This table holds the calculated density, maximum zone-centre phonon frequency without LO shift, formation energy and minimum optical phonon frequency of 10 crystals of space group C2/c. The calculations were done in the unnamed code at the r2SCAN level.

| crystal | density (g/cm³) | max. phonon at Γ, no LO shift (cm⁻¹) | formation energy (eV/atom) | min. optical phonon at Γ (cm⁻¹) |
|---|---|---|---|---|
| Sr3Si2Sb4 | 4.527 | 435 | -0.75 | 39 |
| Ta2S5 | 5.668 | 462 | -0.95 | 48 |
| NaBiO2 | 7.058 | 495 | -1.48 | 75 |
| YBiO4 | 7.593 | 641 | -2.21 | 97 |
| LuBiO4 | 9.748 | 642 | -2.18 | 84 |
| ThTi2O6 | 6.427 | 733 | -3.62 | 76 |
| LaTaO4 | 7.687 | 803 | -3.52 | 99 |
| YNbO4 | 5.528 | 811 | -3.47 | 131 |
| Ta2O5 | 8.753 | 959 | -3.09 | 85 |
| MgH2SO5 | 2.584 | 3329 | -1.80 | 63 |

The highest minimum optical phonon frequency in the table belongs to YNbO4, with 131 cm⁻¹, and the lowest to Sr3Si2Sb4, with 39 cm⁻¹. The minimum optical phonon frequency and the formation energy tend to move in opposite directions: where the minimum optical phonon frequency is higher, the formation energy is usually lower. YBiO4 and ThTi2O6 go against this tendency. With a minimum optical phonon frequency of 97 cm⁻¹, YBiO4 is above ThTi2O6 (76 cm⁻¹), while the formation energy of YBiO4, -2.21 eV/atom, is higher than that of ThTi2O6, -3.62 eV/atom. NaBiO2 has a minimum optical phonon frequency of 75 cm⁻¹ and ThTi2O6 one of 76 cm⁻¹, nearly the same. The formation energy, however, comes out as -1.48 eV/atom for NaBiO2 and -3.62 eV/atom for ThTi2O6.